## Calculated distance to the site's neighbours, substitution energy and change in volume per atom of bismuth-doped crystals

The table lists the distance to the site's neighbours, substitution energy and change in volume per atom of 7 bismuth-doped crystals, calculated with SevenNet-0 in SevenNet.

```
crystal    crystal structure                      defect  mean distance to neighbours (Å)  substitution energy (eV)  change in volume (%)
Nb3Sn                  Pm-3n  Bi-doped, cell of 32 atoms                           3.1502                      2.01                  1.54
NiSi2               fluorite  Bi-doped, cell of 48 atoms                           2.8308                      4.40                  4.76
In2S3                   R-3c  Bi-doped, cell of 40 atoms                           2.7866                      0.53                  1.29
ZnS                 wurtzite  Bi-doped, cell of 36 atoms                           2.6015                      3.06                  2.86
Zr2Hf2C3N               R-3m  Bi-doped, cell of 32 atoms                           2.4965                      6.01                  2.39
SiC                 wurtzite  Bi-doped, cell of 36 atoms                           2.2020                      4.95                  4.01
Si2N2O                Cmc2_1  Bi-doped, cell of 30 atoms                           2.1446                      6.41                  4.75
```

The substitution energy ranges from 0.53 eV for Bi-doped In2S3 to 6.41 eV for Bi-doped Si2N2O. Crystals with a higher substitution energy tend to have a smaller distance to the site's neighbours. Counter to this, Bi-doped Nb3Sn combines a higher substitution energy than Bi-doped In2S3 (2.01 eV against 0.53 eV) with a larger distance to the site's neighbours (3.1502 Å against 2.7866 Å). The 3 crystals that contain silicon have a mean substitution energy of 5.25 eV, the remaining ones 2.90 eV. Each defect is neutral, and its energy counts the exchanged atoms against the pure elements.